We calculated the density of states near the Fermi level, mean nearest-neighbour distance and formation energy of 9 crystals that contain ruthenium with r2SCAN in GPAW 26.7.0, and the results are listed below.

| crystal | structure | DOS within 0.2 eV of the Fermi level (states/eV per atom) | mean nearest-neighbour distance (Å) | formation energy (eV/atom) |
|---|---|---|---|---|
| PtRu3 | Pmm2 | 1.051 | 2.6660 | 0.054 |
| RhRu7 | P-6m2 | 0.810 | 2.6390 | -0.005 |
| TiNi3Ru3Mo | P4mm | 0.722 | 2.5617 | -0.182 |
| Al4CuRu | C2/m | 0.202 | 2.5873 | -0.402 |
| TiNb2Ru3 | P4/mmm | 0.935 | 2.6958 | -0.439 |
| TiTa4Ru5 | P4/mmm | 0.826 | 2.7085 | -0.442 |
| HfNiRu2Si4 | Pm | 0.300 | 2.3617 | -0.445 |
| Sr2HfRuO6 | C2/m | 0.271 | 2.1077 | -2.835 |
| Sr2HfRuO6 | I4/m | 0.284 | 2.1209 | -2.837 |

- Looking down the mean nearest-neighbour distance column, the largest value belongs to TiTa4Ru5 (2.7085 Å) and the smallest to Sr2HfRuO6 (C2/m) (2.1077 Å).
- The mean nearest-neighbour distance and the density of states near the Fermi level mostly go up together in this table: a larger mean nearest-neighbour distance usually comes with a higher density of states near the Fermi level.
- Al4CuRu goes against this: its mean nearest-neighbour distance is larger than that of HfNiRu2Si4 (2.5873 Å against 2.3617 Å), yet its density of states near the Fermi level is lower (0.202 states/eV per atom against 0.300 states/eV per atom).